Listed here are 11 films that contain aluminium together with their band gap, ionisation energy and electron affinity. The calculations used PBEsol as implemented in GPAW. Geometries come from a prior relaxation with PBE.

\begin{tabular}{lrrrrr}
\hline
crystal & crystal structure & film & band gap (eV) & ionisation energy (eV) & electron affinity (eV) \\
\hline
Al2O3(0001) & R-3c & 4.4 Å & 3.50 & 5.71 & 2.204 \\
Sc3Al2InN6(11-20) & – & 9 Å, In at the surface & 0.47 & 3.82 & 3.345 \\
AlGa2P3(11-20) & P3m1 & 3.9 Å & 1.99 & 5.80 & 3.810 \\
AlSb(110) & zinc blende & 17.6 Å & 0.67 & 4.87 & 4.199 \\
AlGa2SbP2(11-20) & P3m1 & 4.1 Å & 1.71 & 5.46 & 3.755 \\
AlGaPN(11-20) & R3m & 7.1 Å & 0.93 & 5.43 & 4.502 \\
AlB2P3(11-20) & P3m1 & 3.4 Å & 1.47 & 5.68 & 4.206 \\
AlGaBiSb(11-20) & R3m & 4.5 Å & 0.99 & 4.81 & 3.817 \\
AlBiO3(11-20) & R3c & 5.4 Å & 2.41 & 5.03 & 2.623 \\
AlN(11-20) & wurtzite & 6.3 Å & 2.76 & 5.89 & 3.135 \\
GaAlP2(11-20) & P3m1 & 9.7 Å & 1.62 & 5.58 & 3.957 \\
\hline
\end{tabular}

At the top of the range in ionisation energy stands AlN(11-20) with 5.89 eV. At the bottom stands Sc3Al2InN6(11-20) with 3.82 eV. Crystals with a larger band gap mostly have a higher ionisation energy as well. The trend does not hold for AlBiO3(11-20) and AlB2P3(11-20). Although the band gap of AlBiO3(11-20) is larger (2.41 eV versus 1.47 eV), its ionisation energy is lower (5.03 eV versus 5.68 eV). The 5 crystals that contain phosphorus have a mean ionisation energy of 5.59 eV, the others one of 5.02 eV.